### Table of mean nearest-neighbour distance, density and formation energy for crystals that contain aluminium

The table below lists mean nearest-neighbour distance, density and formation energy for 20 crystals that contain aluminium. All values were calculated at the PBEsol level with VASP.

```
crystal               mean nearest-neighbour distance (Å)  density (g/cm³)  formation energy (eV/atom)
Al4CdSnO8 (C2/m)                                    1.906            4.990                     −2.2250
LaDyAl2O6 (R32)                                     1.985            7.157                     −3.3866
TaAlGe2O6 (Fm-3m)                                   2.043            6.653                     −2.0345
AlGa2In5As2N6 (Imm2)                                2.080            6.169                     −0.1012
AlMo2B2 (Cmmm)                                      2.124            7.292                     −0.4990
NaHf2AlO6 (P4/mmm)                                  2.146            6.494                     −2.5006
AlNi4Si (P-6m2)                                     2.319            7.348                     −0.5458
AlIn2BAs4 (P3m1)                                    2.389            5.092                      0.0432
Al2BSb2As (P3m1)                                    2.428            4.427                      0.2819
ScAl2InS6 (R3)                                      2.436            3.528                     −1.1454
YAlS3 (Imma)                                        2.449            3.628                     −1.5002
Al3CoNiCu (Pm)                                      2.469            6.069                     −0.5128
AlCoRh (P3m1)                                       2.494            8.341                     −0.2552
Al6Co3PtRu2 (P4/mmm)                                2.501            8.173                     −0.6814
AlIn4As5 (I-4m2)                                    2.587            5.279                     −0.2324
AlCu2Ag (Imm2)                                      2.609            8.099                     −0.1132
Al2In2Sb3As (Amm2)                                  2.629            4.977                     −0.1135
YAl4Ni3 (Im-3m)                                     2.675            5.255                     −0.0786
HfAl3 (I4/mmm)                                      2.806            6.418                     −0.4120
ScAl (Fd-3m)                                        2.910            3.150                     −0.0804
```

The density ranges from 3.150 g/cm³ for ScAl to 8.341 g/cm³ for AlCoRh. In these data the formation energy is not a useful indicator of the density.